**Mean nearest-neighbour distance and product of resistivity and mean free path of crystals of four elements**

The workflow computed mean nearest-neighbour distance and product of resistivity and mean free path for 10 crystals of four elements. It used PBE as the method and VASP as the program. The results are collected in the following table.

```
crystal            mean nearest-neighbour distance (Å)  resistivity × mean free path (×10⁻¹⁶ Ω m²)
TiCrCN (R3m)                                     2.072                                       9.014
AlGaAsN (Pmm2)                                   2.115                                      32.511
HfVMoC2 (R3m)                                    2.132                                      17.374
ZrCrCN (R3m)                                     2.165                                      11.628
TaNbCN (R3m)                                     2.196                                       8.924
HfNbWC3 (P3m1)                                   2.230                                      13.096
Zr2HfCN2 (P3m1)                                  2.292                                       9.080
NbNiRuSi2 (I-4m2)                                2.426                                      12.036
ZrNiMoSi2 (I-4m2)                                2.486                                      15.215
AlCoAgPt (P4mm)                                  2.576                                      10.229
```

The product of resistivity and mean free path ranges from 8.924 ×10⁻¹⁶ Ω m² for TaNbCN to 32.511 ×10⁻¹⁶ Ω m² for AlGaAsN. In this table, the mean nearest-neighbour distance and the product of resistivity and mean free path show no clear relation. AlGaAsN and HfVMoC2 stand close together in mean nearest-neighbour distance, at 2.115 Å and 2.132 Å. In product of resistivity and mean free path they are clearly apart, at 32.511 ×10⁻¹⁶ Ω m² and 17.374 ×10⁻¹⁶ Ω m².